Listed: 11 crystals of three elements, with their maximum zone-centre phonon frequency without LO shift and shear modulus from PET-OMat-S calculations in UPET.

| crystal | structure | max. phonon at Γ, no LO shift (cm⁻¹) | shear modulus (GPa) |
|---|---|---|---|
| InNiCu | P3m1 | 204.12 | 16.3 |
| Zr3Ag4Ge2 | P-62m | 211.72 | 45.8 |
| Cu6PtIr | P-6m2 | 236.05 | 53.6 |
| GaFe2Co | P4/mmm | 271.45 | 61.5 |
| ScMnCo | Imma | 312.69 | 48.7 |
| WSiGe | Fdd2 | 341.06 | 75.9 |
| Hf6TaSi7 | C2/m | 354.17 | 39.9 |
| CoPdSi2 | Pmc2_1 | 405.00 | 79.3 |
| TbIrSi2 | Immm | 416.75 | 69.5 |
| Co6MoSi6 | P6/mmm | 493.81 | 135.5 |
| AgPN2 | I-42d | 1040.33 | 82.3 |

The shear modulus tends to be higher where the maximum zone-centre phonon frequency without LO shift is higher. Hf6TaSi7 and Cu6PtIr go against this. Hf6TaSi7 has the higher maximum zone-centre phonon frequency without LO shift (354.17 cm⁻¹ against 236.05 cm⁻¹), yet its shear modulus is lower: 39.9 GPa against 53.6 GPa. AgPN2 has the highest maximum zone-centre phonon frequency without LO shift in the table, 1040.33 cm⁻¹, and InNiCu the lowest, 204.12 cm⁻¹.